We calculated the minimum direct gaps of 6 crystals of space group P4_2/mnm at the r2SCAN+rVV10 level with VASP. The values are listed in the table below. The structures employed here were taken from earlier relaxations performed with r2SCAN. We note that the mean atomic mass follows from the composition and was not computed.

| crystal | mean atomic mass (u) | minimum direct gap (eV) |
|---|---|---|
| In3Ru | 111.4 | 0.766 |
| BaO | 76.7 | 2.099 |
| CoF2 | 32.3 | 1.775 |
| NiF2 | 32.2 | 3.038 |
| MgO | 20.2 | 4.109 |
| BeO | 12.5 | 8.006 |

Across the table, the minimum direct gap is largest for BeO (8.006 eV) and smallest for In3Ru (0.766 eV). There is a general tendency for the minimum direct gap to decrease as the mean atomic mass increases. BaO and CoF2 provide a counterexample. The mean atomic mass of BaO is higher (76.7 u against 32.3 u), but the minimum direct gap of BaO is larger (2.099 eV against 1.775 eV).